The density and volume per atom of 13 crystals that contain carbon, calculated at the PBE level with the unnamed plane-wave code, are listed in the table. Unlike the other quantities, the mean atomic mass is fixed by the chemical formula and requires no calculation.

| crystal | mean atomic mass (u) | density (g/cm³) | volume per atom (Å³) |
|---|---|---|---|
| Be2C (antifluorite) | 10.0 | 2.46 | 6.76 |
| BeBC4 (P4/mmm) | 11.3 | 2.93 | 6.42 |
| B2C3 (P-6m2) | 11.5 | 1.60 | 11.96 |
| CO2 (Pn-3m) | 14.7 | 4.03 | 6.04 |
| Si3C2 (I4/mmm) | 21.7 | 3.20 | 11.24 |
| Si2C (I4/mcm) | 22.7 | 3.28 | 11.50 |
| Si3C (R3m) | 24.1 | 2.72 | 14.70 |
| SrC4 (Pmmm) | 27.1 | 4.09 | 11.02 |
| Zn3C4 (Pm-3m) | 34.9 | 5.75 | 10.07 |
| RuC2 (I4_1/amd) | 41.7 | 8.06 | 8.59 |
| GaPtC2N2 (C2/m) | 52.8 | 6.68 | 13.13 |
| Na3TlC (P4mm) | 57.1 | 3.31 | 28.59 |
| Bi4C (P4/mmm) | 169.6 | 9.98 | 28.21 |

With 9.98 g/cm³, the density of Bi4C is the highest in the set. The lowest density, 1.60 g/cm³, is calculated for B2C3. As a general tendency, crystals whose mean atomic mass is higher also have a higher density. One counterexample is found in Si3C, whose mean atomic mass is higher than that of CO2 (24.1 u against 14.7 u) while its density is lower (2.72 g/cm³ against 4.03 g/cm³). The lower density of Si3C compared with CO2, despite its heavier atoms, is accounted for by its volume per atom, which is 14.70 Å³ against 6.04 Å³.